### Point defects in crystals that contain hydrogen: distance to the site's neighbours and change in volume per atom

This page collects calculated distance to the site's neighbours and change in volume per atom for 10 point defects in crystals that contain hydrogen. The calculations used PBEsol in GPAW.

```
crystal,crystal structure,defect,mean distance to neighbours (Å),change in volume (%)
LiAlH4,P-43m,"Ge-doped, cell of 48 atoms",1.5590,0.8
YZrHCl,R3m,"Sc-doped, cell of 28 atoms",2.6764,-1.4
CaMgFeH6,F-43m,"In-doped, cell of 36 atoms",1.9180,6.2
CuH,wurtzite,"Pt-doped, cell of 36 atoms",1.7951,1.4
V2H,I4_1/amd,6.25% Ni,1.7975,-1.0
CsKHCl,P4mm,"Br-doped, cell of 32 atoms",3.3090,1.3
NaGaH4,Cmcm,"Li-doped, cell of 36 atoms",2.2895,-3.5
LuH2,fluorite,"N-doped, cell of 24 atoms",2.1364,2.9
Hf2HC,R-3m,"P-doped, cell of 28 atoms",2.4402,3.4
MoH,P4_2/mmc,12.5% F,2.0595,6.4
```

Sorting by distance to the site's neighbours does not bring any clear order into the change in volume per atom. MoH with 12.5% F has the largest change in volume per atom here (6.4 %). Li-doped NaGaH4 has the smallest (-3.5 %).